# Data on crystals that contain tellurium: band gap and formation energy

For each of 10 crystals that contain tellurium, the table gives the band gap and formation energy as calculated with PBE in SIESTA.

```
crystal,band gap (eV),formation energy (eV/atom)
BaSnTeO2 (P4/mmm),0.000,-1.154
Y2SbTe2S (P-3m1),0.000,-1.097
NaInTe2 (I4/mcm),0.525,-0.606
NaBiTe2 (R-3m),1.093,-0.567
ZnCd4TeSe4 (R3m),0.000,-0.565
Pb3TeSeS (Imm2),0.454,-0.535
MgCd2HgTe4 (Cm),0.775,-0.450
ZnCd4Te5 (Imm2),0.676,-0.386
ScGeSbTe4 (Cmme),0.000,-0.379
Au2Ge2Te5 (P-3m1),0.000,0.001
```

There is no evident connection here between band gap and formation energy.